## Computed band gap and lattice parameter a of selected crystals of space group P2_13 that contain silicon

The table lists the band gap and lattice parameter a of 6 crystals of space group P2_13 that contain silicon, calculated with LAK in VASP.

```
crystal  band gap (eV)  a (Å)
OsSi              0.74  4.783
FeSi              0.57  4.436
RuSi              0.38  4.746
PtSi              0.00  4.967
CoSi              0.00  4.413
IrSi              0.00  4.757
```

For these crystals, knowing the lattice parameter a says little about the band gap. Although RuSi and IrSi are close in lattice parameter a (4.746 Å against 4.757 Å), their band gaps are clearly apart: 0.38 eV for RuSi and 0.00 eV for IrSi. PtSi has the largest lattice parameter a in the table, 4.967 Å, and CoSi has the smallest, 4.413 Å.